**Ionisation energy, minimum direct gap and electron affinity of films that contain selenium from calculation**

Calculations with revTPSS in VASP provided the ionisation energy, minimum direct gap and electron affinity of the 16 films that contain selenium listed here. The crystal structures were relaxed beforehand with PBEsol.

| crystal | crystal structure | film | ionisation energy (eV) | minimum direct gap (eV) | electron affinity (eV) |
|---|---|---|---|---|---|
| LiInSe2(110) | I-42d | 4.2 Å | 6.02 | 2.711 | 3.486 |
| Si5Se2O8(0001) | – | 9 Å, Se at the surface | 6.59 | 2.681 | 3.912 |
| ZnSe(110) | – | 8 Å, Se at the surface | 5.74 | 2.171 | 3.570 |
| CsKSe(110) | half-Heusler | 5.7 Å | 3.12 | 2.016 | 1.121 |
| Zn2TeSe(110) | – | 8 Å, Te at the surface | 5.05 | 1.890 | 3.163 |
| Pb5SeS4(010) | Immm | 5.9 Å | 4.31 | 1.526 | 2.782 |
| MgHgTeSe(11-20) | P3m1 | 8.9 Å | 5.75 | 1.464 | 4.281 |
| CdHgTeSe(11-20) | R3m | 8.9 Å | 5.27 | 1.161 | 4.113 |
| GePbSeS(100) | Pmn2_1 | 8.1 Å | 4.64 | 0.978 | 3.663 |
| Ge5Te2Se2S(010) | Cm | 8.0 Å | 4.74 | 0.751 | 4.207 |
| Zn2SeO(110) | – | 8 Å, O at the surface | 5.38 | 0.681 | 4.694 |
| Sc2GeTe2Se2(100) | Imm2 | 8.4 Å | 4.46 | 0.616 | 4.044 |
| Zn5Se3O2(110) | – | 10 Å, O at the surface | 5.22 | 0.596 | 4.621 |
| GeSn2Te2Se(11-20) | P3m1 | 6.4 Å | 4.48 | 0.594 | 4.163 |
| Hg5Te3Se2(110) | – | 12 Å, Se at the surface | 5.08 | 0.327 | 4.753 |
| ZrHfSe2O2(010) | – | 7 Å, Se at the surface | 4.46 | 0.288 | 4.265 |

Among these crystals, the minimum direct gap is largest for LiInSe2(110), at 2.711 eV, and smallest for ZrHfSe2O2(010), at 0.288 eV. In general, the minimum direct gap is smaller where the electron affinity is larger.

The tendency fails for MgHgTeSe(11-20) and Sc2GeTe2Se2(100). Although MgHgTeSe(11-20) has the larger electron affinity, 4.281 eV against 4.044 eV, its minimum direct gap of 1.464 eV is larger than the 0.616 eV of Sc2GeTe2Se2(100). For MgHgTeSe(11-20) and ZrHfSe2O2(010), the electron affinity is 4.281 eV and 4.265 eV, nearly the same, whereas the minimum direct gap is 1.464 eV and 0.288 eV.